## Point defects in crystals that contain strontium: distance to the site's neighbours, change in volume per atom and substitution energy

In this section I turn to 7 point defects in crystals that contain strontium. Their distance to the site's neighbours, change in volume per atom and substitution energy, as listed below, come from calculations with SevenNet-l3i5+D3(BJ) that I carried out in SevenNet.

```
crystal     crystal structure                      defect  mean distance to neighbours (Å)  change in volume (%)  substitution energy (eV)
Sr2HfSnO6                I4/m  Sb-doped, cell of 40 atoms                           2.0304                 0.100                      1.50
SrTiO3       cubic perovskite  Br-doped, cell of 40 atoms                           2.2996                 4.092                      5.33
SrSiO3                    P-1   H-doped, cell of 30 atoms                           1.5274                 1.097                      5.70
Ba2SrHf3O9               Cmmm   N-doped, cell of 30 atoms                           2.0929                 0.679                      5.30
SrCO3                    R-3c  Mg-doped, cell of 40 atoms                           2.1842                -5.422                      1.78
BaSr2Hf3O9             P4/mmm   P-doped, cell of 30 atoms                           2.4283                 4.371                      6.89
Sr2ZrHfO6                I4/m   H-doped, cell of 30 atoms                           2.0996                 0.244                      5.31
```

The highest substitution energy in the table belongs to P-doped BaSr2Hf3O9 and the lowest to Sb-doped Sr2HfSnO6. I find that substitution energy and change in volume per atom tend to rise together: where the substitution energy is higher, the change in volume per atom is usually larger as well. A counterexample: H-doped SrSiO3 (substitution energy 5.70 eV, change in volume per atom 1.097 %) and Br-doped SrTiO3 (substitution energy 5.33 eV, change in volume per atom 4.092 %). The substitution energy of H-doped SrSiO3 is higher, yet its change in volume per atom is smaller.

Each defect is taken as neutral, and atoms are exchanged with the pure elements when computing its energy.